### Crystals of space group R3m, Fermi velocity, formation energy and volume per atom

Below are Fermi velocity, formation energy and volume per atom of 15 crystals of space group R3m, calculated with PBE using VASP 6.6.1. The mean atomic mass is not a computed result, it follows from the formula.

| crystal | mean Fermi velocity (×10⁵ m/s) | formation energy (eV/atom) | mean atomic mass (u) | volume per atom (Å³) |
|---|---|---|---|---|
| LiMnO2 | 1.42 | -1.74 | 23.47 | 9.65 |
| NbVPC | 3.37 | -0.61 | 46.71 | 12.62 |
| NbSiGeC | 4.49 | 0.29 | 51.41 | 17.07 |
| TiAgS2 | 3.36 | -0.82 | 54.96 | 17.78 |
| CdNiS2 | 3.08 | -0.31 | 58.81 | 20.84 |
| HfNbSiC | 3.47 | -0.58 | 77.87 | 14.90 |
| TiWGeC | 4.27 | -0.36 | 79.09 | 13.66 |
| CrCuAsI | 2.06 | 0.10 | 79.34 | 22.87 |
| NiAgAsBr | 3.26 | -0.08 | 80.35 | 20.26 |
| GaCuAg | 10.32 | 0.02 | 80.38 | 15.60 |
| BaHfGeCl | 3.44 | -0.77 | 105.98 | 27.52 |
| In2Ag | 9.64 | 0.03 | 112.50 | 23.88 |
| AuSnTeSe | 7.66 | -0.15 | 130.56 | 25.58 |
| YAuTe2 | 1.98 | -0.75 | 135.27 | 37.20 |
| LuScBiSb | 6.66 | -0.84 | 137.67 | 27.83 |

At 37.20 Å³, the volume per atom of YAuTe2 is the largest here. The volume per atom of LiMnO2, 9.65 Å³, is the smallest. Where the volume per atom is larger, the mean atomic mass is mostly higher as well. CdNiS2 and GaCuAg go against this: CdNiS2 has the larger volume per atom (20.84 Å³ vs 15.60 Å³), yet its mean atomic mass is lower (58.81 u vs 80.38 u). Another exception is NbSiGeC against TiWGeC. The volume per atom of NbSiGeC is larger, 17.07 Å³ against 13.66 Å³, but its mean atomic mass of 51.41 u is lower than the 79.09 u of TiWGeC.